For 6 crystals of space group P4/mmm that contain platinum, we calculated Fermi velocity, lattice parameter a and density of states near the Fermi level with AM05 in VASP. The results are in the table.

<table>
<tr><th>crystal</th><th>mean Fermi velocity (×10⁵ m/s)</th><th>a (Å)</th><th>DOS within 0.2 eV of the Fermi level (states/eV per atom)</th></tr>
<tr><td>CoPt</td><td>3.9</td><td>2.65</td><td>1.1</td></tr>
<tr><td>TaAlPt2</td><td>4.6</td><td>2.86</td><td>0.6</td></tr>
<tr><td>TaPtSi2</td><td>5.5</td><td>4.21</td><td>0.5</td></tr>
<tr><td>Pt2SiGe</td><td>6.4</td><td>2.94</td><td>0.5</td></tr>
<tr><td>Ga2NiPt</td><td>6.4</td><td>3.00</td><td>0.5</td></tr>
<tr><td>Ga2PdPt</td><td>8.3</td><td>3.08</td><td>0.3</td></tr>
</table>

- A higher density of states near the Fermi level tends to go with a smaller lattice parameter a.
- Compare TaPtSi2 and Ga2PdPt. TaPtSi2 has a higher density of states near the Fermi level (0.5 states/eV per atom, against 0.3 states/eV per atom for Ga2PdPt), but a larger lattice parameter a (4.21 Å, against 3.08 Å).
- Of all crystals here, TaPtSi2 has the largest lattice parameter a (4.21 Å) and CoPt the smallest lattice parameter a (2.65 Å).